Below are 11 crystals that contain silicon. We calculated their effective hole mass and band gap with PBE, using SIESTA. Structure relaxation was a separate step. It used another method, PBEsol. The mean atomic mass is taken from the formula. It is not a result of the calculations.

\begin{tabular}{lrrr}
\hline
crystal & hole mass (mₑ) & band gap (eV) & mean atomic mass (u) \\
\hline
SiCO4 (C222\_1) & 1.9 & 6.5 & 17.3 \\
SiC (wurtzite) & 0.7 & 2.3 & 20.0 \\
TiSi4C5 (P3m1) & 0.8 & 1.1 & 22.0 \\
SiGeO4 (C222\_1) & 2.6 & 4.1 & 27.5 \\
Si5SnC6 (Cm) & 0.5 & 0.9 & 27.6 \\
Mg4Si2GeSnN8 (P1) & 1.7 & 2.8 & 28.5 \\
Si11Ge3 (Imm2) & 0.2 & 0.5 & 37.6 \\
HfTiSiGeO8 (Imm2) & 1.7 & 1.4 & 37.9 \\
ZrHf2Si3N8 (P1) & 1.6 & 2.6 & 46.0 \\
Hf2SiGeO8 (Pm) & 1.8 & 2.5 & 48.8 \\
Si10Ge5Pb (P1) & 0.2 & 0.3 & 53.2 \\
\hline
\end{tabular}

4 crystals in the table contain oxygen. Their mean effective hole mass is 2.0 mₑ. For the others, the mean is 0.8 mₑ. As a rule, a larger band gap comes with a larger effective hole mass. There may be exceptions. Not all crystals follow it. Mg4Si2GeSnN8 has a larger band gap than Hf2SiGeO8, 2.8 eV versus 2.5 eV. Its effective hole mass, however, is smaller: 1.7 mₑ versus 1.8 mₑ.